Here are 11 single layers. Their band gap and effective electron mass were calculated with GLLB-SC in GPAW 26.7.0. The structures were relaxed with PBEsol beforehand.

| crystal | band gap (eV) | electron mass (mₑ) |
|---|---|---|
| Ba3SO6 | 7.03 | 0.61 |
| InCl3 | 6.76 | 1.00 |
| Sr3SO6 | 6.67 | 0.63 |
| SbCl3 | 4.59 | 0.82 |
| HgSbS3 | 2.47 | 0.48 |
| WMoO4 | 1.73 | 0.46 |
| W2MoTe6 | 1.64 | 0.42 |
| CdS | 1.64 | 0.45 |
| ZrHfTiSnS8 | 1.60 | 0.44 |
| GeSnBi4S8 | 1.32 | 0.18 |
| GeSnBi4Se8 | 1.03 | 0.14 |

The band gap ranges from 1.03 eV for GeSnBi4Se8 to 7.03 eV for Ba3SO6. Crystals with a larger effective electron mass mostly have a larger band gap too. SbCl3 and Ba3SO6 go against this: SbCl3 has the larger effective electron mass (0.82 mₑ vs 0.61 mₑ), yet its band gap is smaller (4.59 eV vs 7.03 eV).